We calculated the work function and density of states near the Fermi level of 6 films with (111) faces with optB88-vdW, using VASP, and collect the results in the table below. The geometries underlying these results were relaxed with PBEsol in a preceding step.

| crystal | crystal structure | film | work function (eV) | DOS within 0.2 eV of the Fermi level (states/eV per atom) |
|---|---|---|---|---|
| Fe2Ni3Pt3(111) | – | 8 Å, Pt at the surface | 5.6 | 0.857 |
| NiW3(111) | Cu3Au type | 11.2 Å | 5.3 | 0.953 |
| Ru(111) | fcc | 15.2 Å | 5.2 | 1.226 |
| CoSi2(111) | fluorite | 12.3 Å | 5.2 | 0.521 |
| NiSi2(111) | fluorite | 18.7 Å | 4.7 | 0.311 |
| Nb(111) | bcc | 3.8 Å | 4.1 | 1.162 |

Values of the density of states near the Fermi level span the interval between 0.311 states/eV per atom, found for NiSi2(111), and 1.226 states/eV per atom, found for Ru(111). Within this set, the work function and the density of states near the Fermi level show no clear relation to each other.